Crystals that contain titanium: formation energy and volume per atom

For each of 14 crystals that contain titanium, the table gives the formation energy and volume per atom as calculated with PET-MAD-S 1.6 in UPET 0.3.1.

```
crystal,formation energy (eV/atom),volume per atom (Å³)
ZrTiSe4 (Imma),-1.4105,24.4
HfTi (C2/m),0.0442,20.1
TiTa (R-3m),0.1129,18.1
Ti7Nb2 (P-6m2),0.0423,17.5
Ti2W3 (Fmmm),-0.0636,16.1
TiMo (Cmmm),-0.1001,16.0
TiGe2 (Fddd),-0.4039,15.9
Ti3Cu (Pm-3n),-0.0224,15.4
TiTaSi4 (C2/m),-0.4529,14.3
Ti2WSi6 (C222),-0.4393,13.6
TiC (P6_3/mmc),-0.7808,12.2
TiTa5C6 (C2/m),-0.8076,10.9
Ti2CN (P4/mmm),-1.5519,9.9
Ti2NbVN4 (C2/m),-1.5851,9.6
```

The values of volume per atom span the interval between Ti2NbVN4, with 9.6 Å³, and ZrTiSe4, with 24.4 Å³. Crystals with a higher formation energy tend to have a larger volume per atom as well. Ti3Cu is an exception: its formation energy is higher than that of ZrTiSe4 (-0.0224 eV/atom against -1.4105 eV/atom), yet its volume per atom is smaller (15.4 Å³ against 24.4 Å³). For the 3 crystals that contain carbon, the volume per atom averages 11.0 Å³. The remaining entries average 16.5 Å³.